Crystals that contain magnesium, calculated effective electron mass, minimum direct gap and formation energy

The 15 crystals that contain magnesium in the table come with their effective electron mass, minimum direct gap and formation energy. These are PBE+D3(BJ) results from GPAW. Note on the mass column: these values come from the formulas, not from the calculations. Not every crystal here is known to be makeable. Calculations like these cannot settle that. Some exist only on paper.

| crystal | electron mass (mₑ) | mean atomic mass (u) | minimum direct gap (eV) | formation energy (eV/atom) |
|---|---|---|---|---|
| MgHg2SeS2 (I-4m2) | 0.1 | 94.76 | 0.3 | -0.6415 |
| MgGeO3 (P4mm) | 0.2 | 28.99 | 2.3 | -1.9063 |
| MgSn3O4 (Pmm2) | 0.4 | 55.55 | 1.8 | -1.5644 |
| MgI2 (CdI2 type) | 0.5 | 92.70 | 3.8 | -1.3924 |
| MgZnCl4 (C2/m) | 0.5 | 38.58 | 4.5 | -1.6097 |
| Mg2PCl (R3m) | 0.2 | 28.76 | 0.3 | -0.8700 |
| MgHgBr4 (P-4m2) | 0.4 | 90.75 | 2.1 | -1.1471 |
| MgHgI4 (P-4m2) | 0.3 | 122.08 | 1.8 | -0.9466 |
| MgCdI4 (C2/m) | 0.5 | 107.39 | 2.5 | -1.1315 |
| MgSnO2 (Amm2) | 0.2 | 43.75 | 1.3 | -1.7290 |
| MgPbO2 (P4mm) | 0.5 | 65.88 | 2.4 | -1.6557 |
| MgCdSnO3 (P4mm) | 0.4 | 50.57 | 1.3 | -1.4705 |
| MgCdPI (P3m1) | 0.1 | 73.65 | 0.5 | -0.4938 |
| MgSn3O4 (I4mm) | 0.3 | 55.55 | 1.9 | -1.5696 |
| MgCdSn2O4 (Pm) | 0.4 | 54.77 | 1.2 | -1.4826 |

In this table, minimum direct gap and effective electron mass tend to rise together. An example against the trend: MgGeO3 has a minimum direct gap of 2.3 eV, MgCdSnO3 one of 1.3 eV. The effective electron mass of MgGeO3 is 0.2 mₑ, which is smaller than 0.4 mₑ for MgCdSnO3. The comparison of MgHgI4 with MgCdSn2O4 gives one more exception. Here MgHgI4 has the larger minimum direct gap of the two, at 1.8 eV compared with 1.2 eV. But MgHgI4 has a smaller effective electron mass, at 0.3 mₑ compared with 0.4 mₑ for MgCdSn2O4.